### Computed mean nearest-neighbour distance, density and formation energy for crystals of space group C2/m

For 8 crystals of space group C2/m, the mean nearest-neighbour distance, density and formation energy were calculated with PBE in Quantum ESPRESSO and are given in the table.

```
crystal,mean nearest-neighbour distance (Å),density (g/cm³),formation energy (eV/atom)
NiPd,2.55,10.3,0.027
CoCu2,2.46,8.8,0.156
Y6ScInN8,2.39,5.9,-1.473
Zr6CN5,2.30,7.1,-1.633
LaNbPb2O6,2.14,7.7,-2.241
Li3Ti2SbO6,2.06,4.3,-2.074
Ge3SnO8,1.92,6.2,-1.554
Sc2Ge2O7,1.82,4.1,-2.524
```

Of all entries, NiPd has the largest mean nearest-neighbour distance (2.55 Å) and Sc2Ge2O7 the smallest mean nearest-neighbour distance (1.82 Å). The formation energy and the mean nearest-neighbour distance tend to rise together across the table. An exception appears when Ge3SnO8 is compared with LaNbPb2O6. With a formation energy of -1.554 eV/atom against -2.241 eV/atom, Ge3SnO8 has the higher formation energy, while its mean nearest-neighbour distance (1.92 Å) is smaller than that of LaNbPb2O6 (2.14 Å).